This brief covers 11 crystals that contain yttrium. The shear modulus and volume per atom in the table come from my MACE-MPA-0 calculations in MACE.

| crystal | structure | shear modulus (GPa) | volume per atom (Å³) |
|---|---|---|---|
| LuYO3 | P3m1 | 49.02 | 13.27 |
| LuYInNi2 | Amm2 | 36.63 | 20.13 |
| Y2Sc4AlInN8 | P-1 | 117.31 | 12.15 |
| CsYHgS3 | Cmcm | 16.13 | 30.07 |
| YSc2InN4 | P2/m | 121.39 | 12.62 |
| LuYS3 | R32 | 27.02 | 24.65 |
| YCuSO | Pmm2 | 32.44 | 17.23 |
| YSc4GaN6 | P2/c | 110.07 | 11.82 |
| LaYSiGeO7 | P1 | 39.01 | 14.63 |
| YSc2Al2N5 | R-3m | 123.13 | 10.90 |
| YRe2GeC | Cmcm | 45.50 | 16.21 |

The largest volume per atom in the table belongs to CsYHgS3, at 30.07 Å³, and the smallest to YSc2Al2N5, at 10.90 Å³. As a rule, the volume per atom is smaller where the shear modulus is higher, with some exceptions. Compare YSc2InN4 with YSc4GaN6: YSc2InN4 has the higher shear modulus (121.39 GPa versus 110.07 GPa), but a volume per atom (12.62 Å³) that is larger than that of YSc4GaN6 (11.82 Å³). Mean volume per atom: 23.98 Å³ for the 3 crystals that contain sulfur, 13.97 Å³ for all others.